This table gives calculated values of the density and mean nearest-neighbour distance for 11 crystals that contain molybdenum. The calculations were carried out with PBEsol in VASP. The mean atomic mass needs no calculation, since it is determined by the formula of each crystal.

| crystal | density (g/cm³) | mean nearest-neighbour distance (Å) | mean atomic mass (u) |
|---|---|---|---|
| NbRu6Mo (P-6m2) | 11.771 | 2.68 | 99.41 |
| Hf2Mo2N3 (R3m) | 11.698 | 2.16 | 84.41 |
| HfTiWMoSi4 (Pm) | 8.515 | 2.60 | 77.31 |
| Hf2WMoO10 (Cm) | 6.994 | 1.88 | 56.91 |
| TaMoO4 (P-42_1m) | 8.346 | 1.99 | 56.82 |
| Mo2P2O (R-3m) | 5.062 | 2.07 | 53.97 |
| NbMoCN (C2) | 8.540 | 2.17 | 53.72 |
| CrMoP2 (P-6m2) | 6.671 | 2.35 | 52.47 |
| WMoO6 (Fm-3m) | 5.690 | 1.90 | 46.97 |
| Al10WMo (P312) | 5.016 | 2.74 | 45.80 |
| TiMoSi4 (P2_1/m) | 5.067 | 2.47 | 42.69 |

The values of mean nearest-neighbour distance span the interval between Hf2WMoO10, at 1.88 Å, and Al10WMo, at 2.74 Å. The mean atomic mass does not follow the mean nearest-neighbour distance in any evident way here. Little separates Hf2Mo2N3 and NbMoCN in mean nearest-neighbour distance (2.16 Å and 2.17 Å), but their mean atomic mass clearly differs, at 84.41 u and 53.72 u respectively.